The following table gives calculated values for the Young's modulus, volume per atom and bulk modulus of 10 crystals of space group Amm2 that contain selenium. The calculations were carried out in UPET 0.3.1 with PET-OMAD-S.

<table>
<tr><th>crystal</th><th>Young's modulus (GPa)</th><th>volume per atom (Å³)</th><th>bulk modulus (GPa)</th></tr>
<tr><td>Cd7HgTe2Se6</td><td>39</td><td>29.653</td><td>47.8</td></tr>
<tr><td>Mg7HgTe2Se6</td><td>34</td><td>28.116</td><td>42.5</td></tr>
<tr><td>Mg4TeSe2S</td><td>32</td><td>26.840</td><td>43.6</td></tr>
<tr><td>Zn4Te3Se</td><td>61</td><td>26.575</td><td>51.4</td></tr>
<tr><td>CdCu2SnTeSe3</td><td>51</td><td>25.328</td><td>56.1</td></tr>
<tr><td>Zn2CdHg5Se4S4</td><td>46</td><td>25.182</td><td>57.1</td></tr>
<tr><td>Zn7HgTe2Se6</td><td>63</td><td>24.453</td><td>56.5</td></tr>
<tr><td>Na4Au2SeC</td><td>28</td><td>20.114</td><td>36.9</td></tr>
<tr><td>TaCuSe3</td><td>73</td><td>19.781</td><td>72.7</td></tr>
<tr><td>Be7HgTe2Se6</td><td>98</td><td>19.382</td><td>66.7</td></tr>
</table>

The Young's modulus ranges from 28 GPa for Na4Au2SeC to 98 GPa for Be7HgTe2Se6. When we compare Young's modulus and bulk modulus, we find that the two tend to rise together: a higher Young's modulus mostly goes with a higher bulk modulus. The tendency does not hold for every pair. Compare Zn4Te3Se and Zn2CdHg5Se4S4: Zn4Te3Se has the higher Young's modulus (61 GPa against 46 GPa), while its bulk modulus is lower (51.4 GPa against 57.1 GPa).